## Crystals of space group P3m1: mean nearest-neighbour distance and density

We look at the mean nearest-neighbour distance and density of 19 crystals of space group P3m1. The numbers are calculated, not measured. The method is rev-vdW-DF2, and the program is VASP. The mean atomic mass follows from the formula, not from the calculations.

```json
[
  {"crystal": "Ba3SnI8", "mean atomic mass (u)": 128.83, "mean nearest-neighbour distance (Å)": 3.386, "density (g/cm³)": 4.447},
  {"crystal": "W2Sn2Te5Se3", "mean atomic mass (u)": 123.33, "mean nearest-neighbour distance (Å)": 2.792, "density (g/cm³)": 7.721},
  {"crystal": "Mo3SnTe7Se", "mean atomic mass (u)": 114.89, "mean nearest-neighbour distance (Å)": 2.808, "density (g/cm³)": 7.412},
  {"crystal": "Ta3WSe7S", "mean atomic mass (u)": 109.30, "mean nearest-neighbour distance (Å)": 2.569, "density (g/cm³)": 8.463},
  {"crystal": "Re2TeSeS2", "mean atomic mass (u)": 107.19, "mean nearest-neighbour distance (Å)": 2.477, "density (g/cm³)": 9.017},
  {"crystal": "CdIBr", "mean atomic mass (u)": 106.40, "mean nearest-neighbour distance (Å)": 2.892, "density (g/cm³)": 5.418},
  {"crystal": "Zr4Te6SeS", "mean atomic mass (u)": 103.46, "mean nearest-neighbour distance (Å)": 2.827, "density (g/cm³)": 6.011},
  {"crystal": "HfPbCO", "mean atomic mass (u)": 103.42, "mean nearest-neighbour distance (Å)": 2.161, "density (g/cm³)": 9.254},
  {"crystal": "Ti2Te3Se", "mean atomic mass (u)": 92.92, "mean nearest-neighbour distance (Å)": 2.717, "density (g/cm³)": 5.928},
  {"crystal": "TiNbTeSe3", "mean atomic mass (u)": 84.21, "mean nearest-neighbour distance (Å)": 2.626, "density (g/cm³)": 6.182},
  {"crystal": "TiReTeSeS2", "mean atomic mass (u)": 84.13, "mean nearest-neighbour distance (Å)": 2.492, "density (g/cm³)": 6.640},
  {"crystal": "TiW2Se3S3", "mean atomic mass (u)": 83.18, "mean nearest-neighbour distance (Å)": 2.465, "density (g/cm³)": 7.141},
  {"crystal": "AlCuAg2", "mean atomic mass (u)": 76.57, "mean nearest-neighbour distance (Å)": 2.646, "density (g/cm³)": 8.189},
  {"crystal": "Ti3WSe7S", "mean atomic mass (u)": 76.02, "mean nearest-neighbour distance (Å)": 2.540, "density (g/cm³)": 5.957},
  {"crystal": "Nb2W2SeS7", "mean atomic mass (u)": 71.41, "mean nearest-neighbour distance (Å)": 2.456, "density (g/cm³)": 6.271},
  {"crystal": "ZrGeSn2Se4S4", "mean atomic mass (u)": 70.45, "mean nearest-neighbour distance (Å)": 2.626, "density (g/cm³)": 4.934},
  {"crystal": "V2TeS3", "mean atomic mass (u)": 54.28, "mean nearest-neighbour distance (Å)": 2.412, "density (g/cm³)": 4.760},
  {"crystal": "In4B2P3N3", "mean atomic mass (u)": 51.32, "mean nearest-neighbour distance (Å)": 2.083, "density (g/cm³)": 5.331},
  {"crystal": "CdSiNCl", "mean atomic mass (u)": 47.49, "mean nearest-neighbour distance (Å)": 2.101, "density (g/cm³)": 4.378}
]
```

The largest mean nearest-neighbour distance in the table is that of Ba3SnI8. The smallest is that of In4B2P3N3. The mean atomic mass and the mean nearest-neighbour distance tend to go together. A higher mean atomic mass mostly comes with a larger mean nearest-neighbour distance. An exception appears with HfPbCO and ZrGeSn2Se4S4. Of the two, HfPbCO has the higher mean atomic mass: 103.42 u versus 70.45 u. Its mean nearest-neighbour distance, however, is smaller: 2.161 Å versus 2.626 Å. Compare Zr4Te6SeS with HfPbCO. The mean atomic mass is almost equal, 103.46 u against 103.42 u. The mean nearest-neighbour distance, however, is 2.827 Å against 2.161 Å.